Using PySCF 2.15.1 and LDA, we determined the densities of states near the Fermi level of 11 crystals of three elements. The table summarizes these results. Prior to these calculations, the structures were relaxed with r2SCAN+D3(BJ). The column for mean atomic mass followed from the composition alone and did not depend on the calculations.

```json
[
  {"crystal": "HfTeSe (P3m1)", "DOS within 0.2 eV of the Fermi level (states/eV per atom)": 0.189, "mean atomic mass (u)": 128.4},
  {"crystal": "Ge3Se4S2 (P-3m1)", "DOS within 0.2 eV of the Fermi level (states/eV per atom)": 0.217, "mean atomic mass (u)": 66.4},
  {"crystal": "MoPI (P6_3mc)", "DOS within 0.2 eV of the Fermi level (states/eV per atom)": 0.294, "mean atomic mass (u)": 84.6},
  {"crystal": "TaWS4 (P-6m2)", "DOS within 0.2 eV of the Fermi level (states/eV per atom)": 0.390, "mean atomic mass (u)": 82.2},
  {"crystal": "NbWS4 (Cm)", "DOS within 0.2 eV of the Fermi level (states/eV per atom)": 0.456, "mean atomic mass (u)": 67.5},
  {"crystal": "NbMoS4 (Cm)", "DOS within 0.2 eV of the Fermi level (states/eV per atom)": 0.512, "mean atomic mass (u)": 52.8},
  {"crystal": "Nb2WS6 (P-6m2)", "DOS within 0.2 eV of the Fermi level (states/eV per atom)": 0.570, "mean atomic mass (u)": 62.4},
  {"crystal": "ReMoSe4 (P-6m2)", "DOS within 0.2 eV of the Fermi level (states/eV per atom)": 0.631, "mean atomic mass (u)": 99.7},
  {"crystal": "ReTeS (P-6m2)", "DOS within 0.2 eV of the Fermi level (states/eV per atom)": 0.832, "mean atomic mass (u)": 115.3},
  {"crystal": "TaTeS (P-6m2)", "DOS within 0.2 eV of the Fermi level (states/eV per atom)": 1.031, "mean atomic mass (u)": 113.5},
  {"crystal": "NbTeS (P-6m2)", "DOS within 0.2 eV of the Fermi level (states/eV per atom)": 1.081, "mean atomic mass (u)": 84.2}
]
```

The extremes of the density of states near the Fermi level were 1.081 states/eV per atom for NbTeS and 0.189 states/eV per atom for HfTeSe. We found no systematic connection between the mean atomic mass and the density of states near the Fermi level here. The density of states near the Fermi level of MoPI (0.294 states/eV per atom) and that of NbTeS (1.081 states/eV per atom) differed clearly, although their mean atomic mass was nearly the same, at 84.6 u and 84.2 u. A mean density of states near the Fermi level of 0.783 states/eV per atom was found for the 4 crystals that contain tellurium, and one of 0.439 states/eV per atom for the rest.